The numbers below are calculated, not measured. They give maximum atomic spin moments for 10 crystals of space group Cmmm that contain oxygen, from r2SCAN runs in VASP. I didn't relax the structures with the method used here. They had been relaxed with PBE+U beforehand. The mean atomic mass is not a result of the runs. It comes from the formula.

```
crystal    max. spin moment of an atom (μB)  mean atomic mass (u)
SrLiV2O6                               0.58                  29.2
V2PtO6                                 0.00                  43.7
Sr4VMoO8                               1.36                  44.7
Sr4CrRuO8                              2.65                  45.1
Sr4VOsO8                               1.17                  51.4
Sr4NiIrO8                              1.73                  52.1
Ba4NbCoO8                              3.02                  59.2
MnCoPt2O6                              4.49                  60.0
La4MnAgO8                              3.69                  60.5
Ba4TaMnO8                              3.75                  65.2
```

If you sort by maximum atomic spin moment, the mean atomic mass mostly rises along with it. A larger maximum atomic spin moment tends to mean a higher mean atomic mass. SrLiV2O6 and V2PtO6 go against this. SrLiV2O6 has the larger maximum atomic spin moment of the two (0.58 μB against 0.00 μB), but its mean atomic mass is lower: 29.2 u against 43.7 u. For maximum atomic spin moment, MnCoPt2O6 is at the top with 4.49 μB. V2PtO6 is at the bottom with 0.00 μB. Calculations like these cannot show that every crystal here can be made. Some of them are only known on paper.